# Fermi velocity and density of states near the Fermi level of crystals of two elements

For 6 crystals of two elements, the table gives the Fermi velocity and density of states near the Fermi level, as calculated with WC in FLEUR. Before these calculations, the structures had been relaxed with PBE+D3(BJ). Mean atomic mass: taken from the formula, not from the calculations.

| crystal | structure | mean Fermi velocity (×10⁵ m/s) | DOS within 0.2 eV of the Fermi level (states/eV per atom) | mean atomic mass (u) |
|---|---|---|---|---|
| TaS2 | CdI2 type | 5.6 | 0.47 | 81.69 |
| InSb | P4/nmm | 6.4 | 0.27 | 118.29 |
| TaS2 | R3m | 2.8 | 0.73 | 81.69 |
| InSe | zinc blende | 4.8 | 0.59 | 96.90 |
| TiSe2 | CdI2 type | 4.2 | 0.32 | 68.60 |
| HfTe2 | CdI2 type | 5.2 | 0.31 | 144.56 |

The highest density of states near the Fermi level belongs to TaS2 (R3m), at 0.73 states/eV per atom. The lowest belongs to InSb, at 0.27 states/eV per atom. Density of states near the Fermi level and Fermi velocity mostly run opposite: a higher density of states near the Fermi level usually means a lower Fermi velocity. Counterexample: TaS2 (CdI2 type) and TiSe2. Density of states near the Fermi level: 0.47 states/eV per atom and 0.32 states/eV per atom. Fermi velocity: 5.6 ×10⁵ m/s and 4.2 ×10⁵ m/s. So TaS2 (CdI2 type) has the higher density of states near the Fermi level and yet the higher Fermi velocity.